## Films with (100) faces: electron affinity, ionisation energy and band gap

We calculated the electron affinity, ionisation energy and band gap of 10 films with (100) faces. The method was WC, and the program was Quantum ESPRESSO 7.5. All calculations start from structures that PBE had already relaxed.

```
crystal,crystal structure,film,electron affinity (eV),ionisation energy (eV),band gap (eV)
Zr3Hf2O10(100),–,"9 Å, Hf at the surface",2.0,5.1,3.1
ZrO2(100),–,"9 Å, Zr at the surface",2.2,5.1,2.9
TiO2(100),C2/m,17.6 Å,4.8,7.5,2.7
GeO2(100),rutile,8.9 Å,6.5,8.4,1.9
Zr3Ti2O10(100),–,"9 Å, Ti at the surface",4.3,6.0,1.7
In2AsP(100),Pmn2_1,4.3 Å,3.6,5.3,1.7
TiSiO4(100),Cmmm,12.6 Å,6.3,7.6,1.3
Pb2SeS(100),Pmmn,8.6 Å,3.5,4.7,1.2
Cd2HgTe3(100),I-4m2,9.4 Å,4.2,5.2,1.0
Zr3Sn2O10(100),–,"9 Å, Sn at the surface",5.2,5.8,0.6
```

In this table, electron affinity and ionisation energy mostly rise together. A few crystals may depart from this. An example against the trend is Pb2SeS(100). Its electron affinity of 3.5 eV exceeds the 2.0 eV of Zr3Hf2O10(100). Its ionisation energy of 4.7 eV is nonetheless lower than that of Zr3Hf2O10(100), which is 5.1 eV. 4 crystals in the table contain zirconium. Their mean electron affinity is 3.4 eV. The remaining crystals average 4.8 eV.